For 13 crystals of three elements, the table gives the elastic constant C13, Young's modulus, mean nearest-neighbour distance and elastic constant C12 as calculated with SevenNet-l3i5 in SevenNet.

| crystal | structure | C13 (GPa) | Young's modulus (GPa) | mean nearest-neighbour distance (Å) | C12 (GPa) |
|---|---|---|---|---|---|
| Y2ZnPt | P4/mmm | 68.43 | 61.3 | 3.0557 | 71.42 |
| In3CuAu2 | P-3m1 | 56.47 | 32.6 | 2.7439 | 62.86 |
| ZnAlW2 | P4/mmm | 166.05 | 119.9 | 2.7379 | 165.32 |
| TaCuIr2 | P4/mmm | 259.49 | 212.5 | 2.7083 | 178.59 |
| Ta2MnFe | P4/mmm | 194.81 | 93.4 | 2.6221 | 188.00 |
| ZrMo2Si2 | I4/mmm | 132.77 | 143.3 | 2.5520 | 166.01 |
| LiCuCl2 | P4/mmm | 39.68 | 37.1 | 2.5247 | 27.15 |
| NiRuSi2 | P4/mmm | 217.88 | 144.3 | 2.4858 | 230.82 |
| SrCa2F6 | P-3m1 | 56.81 | 87.5 | 2.3870 | 53.46 |
| Ca4ZnO5 | R-3m | 64.59 | 107.4 | 2.3554 | 95.97 |
| BeGeAs2 | R3m | 48.07 | 77.7 | 2.3196 | 52.77 |
| CuInS2 | P6_3/mmc | 45.59 | 35.4 | 2.2693 | 29.55 |
| HfTiO2 | P-6 | 150.85 | 258.8 | 2.1103 | 160.04 |

The Young's modulus ranges from 32.6 GPa for In3CuAu2 to 258.8 GPa for HfTiO2. In most cases, where the Young's modulus is higher, the elastic constant C13 is higher too. The tendency does not hold for ZrMo2Si2 and Ta2MnFe. Although ZrMo2Si2 has a higher Young's modulus (143.3 GPa, compared with 93.4 GPa), its elastic constant C13 is lower: 132.77 GPa against 194.81 GPa.